Below are the ionisation energy, band gap and electron affinity for 8 films that contain arsenic. All values are my own calculations, done with PBE in the unnamed plane-wave code.

```
crystal	crystal structure	film	ionisation energy (eV)	band gap (eV)	electron affinity (eV)
Ga5AsP4(11-20)	R3m	3.9 Å	5.523	1.85	3.674
Al5As3P2(11-20)	R3m	4.0 Å	5.783	2.07	3.717
Ga3As2P(100)	I-4m2	4.0 Å	5.231	1.51	3.724
AlGa2In2As5(11-20)	R3m	8.4 Å	5.030	1.08	3.953
In5AsN4(100)	Imm2	3.7 Å	5.230	1.21	4.021
Al2GaAs2P(010)	Cm	8.0 Å	5.359	1.22	4.142
InAs(110)	zinc blende	19.7 Å	4.822	0.27	4.552
Ga4SbAsP2(11-20)	R3m	6.1 Å	5.050	0.32	4.734
```

On the whole, the ionisation energy is higher where the band gap is larger. Ga3As2P(100) and Al2GaAs2P(010) go against this. Ga3As2P(100) has the larger band gap of the two, 1.51 eV compared with 1.22 eV, but its ionisation energy, 5.231 eV, is lower than the 5.359 eV of Al2GaAs2P(010). I get the highest ionisation energy for Al5As3P2(11-20), at 5.783 eV, and the lowest ionisation energy for InAs(110), at 4.822 eV. The 3 crystals that contain indium have a mean ionisation energy of 5.027 eV, the others one of 5.389 eV.